### Bulk modulus and density, crystals that contain lead

Bulk modulus and density of 16 crystals that contain lead, from SevenNet-0 calculations in SevenNet. Unlike the other columns, mean atomic mass follows directly from the formula.

| crystal | structure | bulk modulus (GPa) | density (g/cm³) | mean atomic mass (u) |
|---|---|---|---|---|
| HfZn2PbO6 | R3 | 141 | 8.252 | 61.2 |
| SiGeSnPb | Pmm2 | 51 | 5.762 | 106.7 |
| TiSnPb2O6 | Fm-3m | 165 | 8.472 | 67.7 |
| Sr2ZrPbO6 | C2/m | 124 | 6.364 | 57.0 |
| Ba2CaNb4PbO12 | I4/mmm | 169 | 6.463 | 54.3 |
| Cd2PbTe2Se | Imm2 | 33 | 5.649 | 127.7 |
| CdRh2Ge2Pb | Cm | 98 | 9.905 | 111.8 |
| ZnAg2PbS4 | I-42m | 57 | 5.258 | 77.1 |
| KPb2 | cubic Laves | 21 | 6.782 | 151.2 |
| CaTiBePb2 | P4/nmm | 57 | 7.301 | 102.3 |
| Pb6TeSe5 | P3m1 | 27 | 6.332 | 147.1 |
| ZrTi2Pb3O9 | P4mm | 59 | 7.410 | 63.5 |
| BaHf2PbO6 | Pmm2 | 146 | 8.988 | 79.8 |
| Sc4CdPb | P-6m2 | 62 | 5.850 | 83.2 |
| Ti3Pb2S2 | R-3m | 70 | 7.210 | 88.9 |
| Al2SnPbO6 | R3 | 140 | 7.017 | 47.6 |

Of all entries, Ba2CaNb4PbO12 has the highest bulk modulus and KPb2 the lowest bulk modulus, with 169 GPa and 21 GPa. Bulk modulus tends to fall as mean atomic mass rises in this table. An exception is CdRh2Ge2Pb: its mean atomic mass is higher than that of ZnAg2PbS4 (111.8 u against 77.1 u), yet its bulk modulus is higher (98 GPa against 57 GPa). Crystals that contain oxygen (7 of them) average 135 GPa in bulk modulus, against 53 GPa for the others.